Below are calculated formation energy and maximum zone-centre phonon frequency without LO shift for 6 crystals of space group Pm-3m. Method: LDA, program: CP2K.

```
crystal  formation energy (eV/atom)  max. phonon at Γ, no LO shift (cm⁻¹)
ScAl3N4                       -1.69                                 729.8
Ca3ZnO4                       -2.76                                 433.9
AlNi3C                        -0.23                                 689.3
LaAl6                          0.59                                 598.7
Ti3InC                        -0.66                                 676.9
ZnNi3C                        -0.09                                 661.4
```

Of all the crystals here, Ca3ZnO4 has the lowest maximum zone-centre phonon frequency without LO shift, 433.9 cm⁻¹, and ScAl3N4 the highest, 729.8 cm⁻¹. Formation energy and maximum zone-centre phonon frequency without LO shift show no clear connection in this set of crystals. Mean maximum zone-centre phonon frequency without LO shift: 675.9 cm⁻¹ for the 3 crystals that contain carbon, 587.5 cm⁻¹ for all others.